### Calculated basal-plane product of resistivity and mean free path, electron mean free path at 300 K and mean nearest-neighbour distance of crystals of space group P-6m2

In the table, 10 crystals of space group P-6m2 are given with their basal-plane product of resistivity and mean free path, electron mean free path at 300 K and mean nearest-neighbour distance, which were obtained from PBEsol calculations in the unnamed plane-wave code. The mean atomic mass column is obtained from the formula alone, not from the calculations.

| crystal | mean atomic mass (u) | basal-plane product of resistivity and mean free path (×10⁻¹⁶ Ω m²) | electron mean free path at 300 K (nm) | mean nearest-neighbour distance (Å) |
|---|---|---|---|---|
| Mo2BAs | 69 | 16.122 | 7.45 | 2.34 |
| Sr2NiCuAs2 | 75 | 17.344 | 10.10 | 2.65 |
| Pd3Pt | 129 | 3.876 | 3.57 | 2.72 |
| Sr2NiCuP2 | 60 | 16.915 | 11.08 | 2.57 |
| TiTa2N3 | 75 | 12.051 | 7.86 | 2.18 |
| TiAl2Ag | 52 | 13.230 | 8.30 | 2.78 |
| Sr2NiCuSb2 | 90 | 18.706 | 10.15 | 2.80 |
| InAu2Sb | 158 | 11.617 | 9.42 | 2.80 |
| ZrTaC2 | 74 | 9.737 | 2.82 | 2.25 |
| Nb2MoN3 | 54 | 10.971 | 4.20 | 2.19 |

The electron mean free path at 300 K of Sr2NiCuP2, 11.08 nm, is the longest value in the table. At the other end, 2.82 nm is obtained for ZrTaC2. When the crystals are compared by electron mean free path at 300 K, those with the longer values are mostly found to have a larger basal-plane product of resistivity and mean free path too. InAu2Sb and Mo2BAs go against this. Although the electron mean free path at 300 K of InAu2Sb (9.42 nm) is longer than that of Mo2BAs (7.45 nm), a smaller basal-plane product of resistivity and mean free path is obtained for InAu2Sb: 11.617 ×10⁻¹⁶ Ω m² against 16.122 ×10⁻¹⁶ Ω m². A mean electron mean free path at 300 K of 10.44 nm is found for the 3 crystals that contain strontium, compared with 6.23 nm for the rest.